**Computed band gap and effective electron mass for crystals that contain tin**

We ran PBE+D3 calculations in GPAW for 10 crystals that contain tin. The table shows the resulting band gap and effective electron mass. The relaxed structures come from PBE. The column with mean atomic mass needs no calculation. The formula fixes it.

\begin{tabular}{lrrr}
\hline
crystal & band gap (eV) & electron mass (mₑ) & mean atomic mass (u) \\
\hline
SnC2O6 (C222) & 2.15 & 0.62 & 27 \\
Si4GeSnO12 (C2) & 3.68 & 0.66 & 28 \\
Si5SnC6 (P3m1) & 0.93 & 0.47 & 28 \\
BaSnP2O8 (C2/m) & 3.71 & 0.69 & 37 \\
Ge2SnO6 (C222) & 2.39 & 0.38 & 40 \\
SnO2 (Pbcn) & 0.75 & 0.14 & 50 \\
Rb2SnBrCl5 (I4mm) & 2.12 & 0.56 & 61 \\
Rb2SnBr3Cl3 (Fmm2) & 1.65 & 0.50 & 71 \\
Sn4TeSeS6 (Cm) & 0.32 & 0.37 & 73 \\
Rb2SnBr5Cl (I4mm) & 1.37 & 0.44 & 81 \\
\hline
\end{tabular}

Across the table, the effective electron mass ranges from 0.14 mₑ for SnO2 to 0.69 mₑ for BaSnP2O8. The effective electron mass and the band gap mostly go together: a larger effective electron mass usually means a larger band gap. Compare Rb2SnBr3Cl3 and Ge2SnO6. Rb2SnBr3Cl3 has a larger effective electron mass (0.50 mₑ, against 0.38 mₑ for Ge2SnO6), but a smaller band gap (1.65 eV, against 2.39 eV).

Band gaps calculated with PBE+D3 tend to be smaller than measured ones.